Crystals that contain yttrium: band gap, minimum optical phonon frequency and volume per atom

The table lists the band gap, minimum optical phonon frequency and volume per atom of 11 crystals that contain yttrium, all calculated with LDA in the unnamed code.

```
crystal    structure  band gap (eV)  min. optical phonon at Γ (cm⁻¹)  volume per atom (Å³)
YSc2Ga2N5       Imm2           0.72                          -140.63                10.977
YSc2In2N5       Imm2           0.91                           101.28                12.064
YGe             Cmcm           0.00                           110.89                21.409
Y2O3            R-3c           4.40                           158.30                13.909
YSc2Al2N5       Imm2           0.36                          -182.66                10.579
YTaC2           R-3m           0.00                           148.10                12.588
LaYAl2O6      P4/mmm           3.14                           -67.19                10.047
YNbPb2O6       Fm-3m           2.26                          -205.35                14.096
YBiTeO2         I4mm           0.91                            68.07                18.643
YNbCd2O6       Fm-3m           0.00                          -328.49                13.570
YTiO3            R3c           0.00                           162.80                11.356
```

As far as this table goes, the band gap does not follow the minimum optical phonon frequency in any clear way. Averaged over the 6 crystals that contain oxygen, the band gap is 1.79 eV, against 0.40 eV for the others. Each step down the group gives a higher value of band gap: YSc2Al2N5 0.36 eV, YSc2Ga2N5 0.72 eV, YSc2In2N5 0.91 eV.

With LDA, calculated band gaps generally fall short of those found by measurement. Any negative phonon frequency in the table is to be read as an imaginary frequency. It indicates that the structure is unstable in this form.